**Calculated density, formation energy and volume per atom for crystals that contain lanthanum**

The table below lists the density, formation energy and volume per atom of 12 crystals that contain lanthanum, all calculated with PBEsol in VASP 6.6.1.

```
crystal      structure  density (g/cm³)  formation energy (eV/atom)  volume per atom (Å³)
SrLa3As3S        P-6m2              4.8                     -1.3611                  33.0
LaCu2PS2        I4/mmm              4.6                     -0.4573                  21.9
La2GaNi2As        Imm2              7.3                     -0.8016                  20.4
La2Zn6Ge2Sn       Amm2              7.2                     -0.4354                  19.5
LaNiPS          P4/nmm              6.0                     -1.1940                  18.1
LaScAu2O4         C2/m              8.2                     -2.2035                  16.2
LaOs4P12          Im-3              8.0                     -0.7023                  15.5
La3LuO6             Cm              7.5                     -3.5058                  15.1
La3TaO7           Cmcm              7.3                     -3.4682                  14.7
LaAl2Cu3O6        C2/m              5.5                     -2.0937                  12.1
LaTiO3            Pnma              6.5                     -3.3660                  12.0
NaLaGe2O6        I-42m              6.3                     -2.2362                  10.7
```

Looking at the formation energy, the extremes are La2Zn6Ge2Sn at -0.4354 eV/atom and La3LuO6 at -3.5058 eV/atom. There is a general tendency for the formation energy to be higher where the volume per atom is larger, with some exceptions.

One pair that goes against the trend is SrLa3As3S and La2Zn6Ge2Sn. The volume per atom is 33.0 Å³ for SrLa3As3S and 19.5 Å³ for La2Zn6Ge2Sn, while the formation energy is -1.3611 eV/atom and -0.4354 eV/atom, so the formation energy of SrLa3As3S is lower despite its larger volume per atom. La3LuO6 versus NaLaGe2O6 breaks the pattern too. Although La3LuO6 is the one with the larger volume per atom (15.1 Å³, where NaLaGe2O6 has 10.7 Å³), its formation energy is lower, with -3.5058 eV/atom for La3LuO6 compared with -2.2362 eV/atom for NaLaGe2O6. Taking only the 6 crystals that contain oxygen, the average formation energy is -2.8122 eV/atom, compared with -0.8253 eV/atom for those that do not.